Listed here are 11 crystals that contain tungsten together with their maximum zone-centre phonon frequency without LO shift, longitudinal speed of sound and Poisson's ratio. The values were computed with EAM in LAMMPS.

| crystal | structure | max. phonon at Γ, no LO shift (cm⁻¹) | longitudinal speed of sound (km/s) | Poisson's ratio |
|---|---|---|---|---|
| Ta4W5 | P-3m1 | 186.7 | 4.665 | 0.3074 |
| Ta3AgW4 | Pm | 204.9 | 4.587 | 0.3165 |
| AgW3 | P2/m | 222.9 | 4.899 | 0.3100 |
| TaW7 | Im-3m | 231.8 | 5.054 | 0.2886 |
| TaW7 | P2/m | 232.0 | 5.068 | 0.2889 |
| TaW2Mo | Pmmm | 241.4 | 5.081 | 0.2994 |
| CoW7 | Im-3m | 244.1 | 5.035 | 0.2794 |
| TiTa2W3 | P2/m | 274.7 | 4.702 | 0.3060 |
| TiTaW2 | Pmmm | 281.9 | 4.773 | 0.3012 |
| TiTaW6 | Pmmm | 282.8 | 5.026 | 0.2881 |
| TiW4 | R-3m | 303.0 | 5.050 | 0.2752 |

Among these crystals the maximum zone-centre phonon frequency without LO shift is highest for TiW4 (303.0 cm⁻¹) and lowest for Ta4W5 (186.7 cm⁻¹). The data indicate that a lower Poisson's ratio is usually found alongside a higher maximum zone-centre phonon frequency without LO shift. One departure from this concerns TiTa2W3 and TaW7 (Im-3m). Although the maximum zone-centre phonon frequency without LO shift of TiTa2W3 is higher, at 274.7 cm⁻¹ against 231.8 cm⁻¹, its Poisson's ratio is higher, at 0.3060 against 0.2886. For the 4 entries that contain titanium, the mean maximum zone-centre phonon frequency without LO shift comes to 285.6 cm⁻¹. The rest of the table averages 223.4 cm⁻¹.